For 8 films with (10-10) faces, the density of states near the Fermi level, work function, mean nearest-neighbour distance and net spin moment per atom were obtained from LDA calculations carried out with SIESTA, and the results are collected in the following table.

| crystal | film | DOS within 0.2 eV of the Fermi level (states/eV per atom) | work function (eV) | mean nearest-neighbour distance (Å) | net moment per atom (μB) |
|---|---|---|---|---|---|
| Cr3Te2Se(10-10) | 10 Å, Se at the surface | 0.7 | 4.80 | 2.699 | 1.8 |
| Cr3Te2S(10-10) | 10 Å, S at the surface | 0.7 | 4.73 | 2.651 | 1.8 |
| CrTe(10-10) | 10 Å, Te at the surface | 0.6 | 4.68 | 2.742 | 1.8 |
| CrPtBiSb(10-10) | 7 Å, Bi at the surface | 0.5 | 4.42 | 2.704 | 0.8 |
| CrPtSb2(10-10) | 7 Å, Sb at the surface | 0.5 | 4.81 | 2.688 | 0.8 |
| CrPtSbAs(10-10) | 7 Å, As at the surface | 0.5 | 5.00 | 2.609 | 0.8 |
| CrPtSbP(10-10) | 7 Å, P at the surface | 0.6 | 5.04 | 2.542 | 0.7 |
| NiPd(10-10) | 9 Å, Ni at the surface | 1.9 | 4.92 | 2.449 | 0.5 |

As a rule, those crystals whose mean nearest-neighbour distance is larger have a work function that is smaller. An exception is Cr3Te2Se(10-10) compared with Cr3Te2S(10-10). Its mean nearest-neighbour distance is larger: 2.699 Å versus 2.651 Å. Its work function is larger: 4.80 eV versus 4.73 eV. Among the crystals in the table, CrPtSbP(10-10) has the largest work function, at 5.04 eV, while CrPtBiSb(10-10) has the smallest, at 4.42 eV.